The table below lists the volume per atom and Fermi velocity of 10 crystals that contain nickel, calculated with r2SCAN in VASP. The mean atomic mass is not a result of the calculations. It follows directly from the chemical formula.

| crystal | volume per atom (Å³) | mean atomic mass (u) | mean Fermi velocity (×10⁵ m/s) |
|---|---|---|---|
| NiH (rock salt) | 6.24 | 29.85 | 4.41 |
| AlNiCu2 (Heusler) | 11.70 | 53.19 | 8.32 |
| Al2NiRh (Heusler) | 12.60 | 53.89 | 5.06 |
| MnInNi2 (Heusler) | 13.73 | 71.79 | 4.50 |
| AlNiAgRu (F-43m) | 13.76 | 73.65 | 2.96 |
| NiIrSiGe (Pmm2) | 13.22 | 87.91 | 5.71 |
| NiRh3 (P-6m2) | 13.10 | 91.86 | 2.87 |
| NiAg3 (I4/mmm) | 15.52 | 95.58 | 6.23 |
| InNiSb (half-Heusler) | 20.08 | 98.42 | 7.48 |
| NiPt2 (fluorite) | 15.62 | 149.62 | 3.29 |

The mean atomic mass and the volume per atom tend to rise together: where the mean atomic mass is higher, the volume per atom is usually larger too. An exception: NiRh3 has a higher mean atomic mass than MnInNi2 (91.86 u and 71.79 u), but the volume per atom of NiRh3, 13.10 Å³, is smaller than that of MnInNi2, 13.73 Å³.